The elastic constant C11, elastic constant C44, maximum atomic spin moment and Young's modulus shown for the following 18 crystals of the CsCl type were obtained by calculation, with PBEsol as the method and VASP as the code.

```
crystal  C11 (GPa)  C44 (GPa)  max. spin moment of an atom (μB)  Young's modulus (GPa)
MnFe           337        172                             1.622                 294.39
MnCo           330        143                             2.733                 291.41
FeRu           322        174                             2.371                 278.92
FeCo           290        144                             2.714                 256.90
GaFe           267        137                             0.714                 237.80
ZnCo           212        143                             0.653                 185.12
CuRh           222        142                             0.674                 137.18
MnAu           150         84                             3.752                 101.65
ErZn            81         50                             2.435                  85.26
GdCu           108         37                             6.825                  84.87
GdZn            82         43                             6.940                  73.34
HfV            132         29                             1.359                  70.23
GdMn            57         46                             6.683                  62.88
GdCd            70         42                             6.955                  60.31
GdMg            50         41                             6.960                  53.54
CoSn           152         25                             0.631                  50.64
CaMn            42         28                             3.726                  44.74
LiGd            38         27                             7.005                  41.49
```

The maximum atomic spin moment ranges from 0.631 μB for CoSn to 7.005 μB for LiGd. In most cases, a crystal whose elastic constant C11 is higher has a smaller maximum atomic spin moment. The trend does not hold for MnCo and CoSn. Although MnCo has a higher elastic constant C11 (330 GPa versus 152 GPa), its maximum atomic spin moment is larger, at 2.733 μB compared with 0.631 μB. A further case is MnFe compared with ZnCo. Although MnFe has the higher elastic constant C11 (337 GPa versus 212 GPa), its maximum atomic spin moment is larger, at 1.622 μB versus 0.653 μB. Of the crystals listed, 6 contain gadolinium. Their mean maximum atomic spin moment is 6.895 μB, compared with 1.949 μB for the others.